## Crystals of space group Fm-3m that contain fluorine, calculated band gap and lattice parameter a

This page collects calculated band gap and lattice parameter a for 8 crystals of space group Fm-3m that contain fluorine. The calculations were carried out in SIESTA at the PBEsol level. No calculation is needed for the mean atomic mass, which is given by the formula.

| crystal | band gap (eV) | mean atomic mass (u) | a (Å) |
|---|---|---|---|
| HfZnF6 | 6.66 | 45 | 8.029 |
| PbF3 | 1.56 | 66 | 9.047 |
| Cs2TlFeF6 | 0.68 | 64 | 9.145 |
| K2SiF6 | 7.60 | 24 | 7.949 |
| SnF3 | 2.54 | 44 | 8.762 |
| Na3TlF6 | 3.45 | 39 | 8.647 |
| GeF3 | 3.33 | 32 | 8.128 |
| SiF3 | 3.91 | 21 | 7.782 |

In general, the band gap is smaller where the lattice parameter a is larger. An exception is found for HfZnF6 and SiF3: the lattice parameter a of HfZnF6 is larger (8.029 Å against 7.782 Å), yet its band gap is larger (6.66 eV against 3.91 eV). The band gap decreases at every step down the group in the series SiF3 3.91 eV, GeF3 3.33 eV, SnF3 2.54 eV, PbF3 1.56 eV.

Measured band gaps are usually larger than those calculated with PBEsol.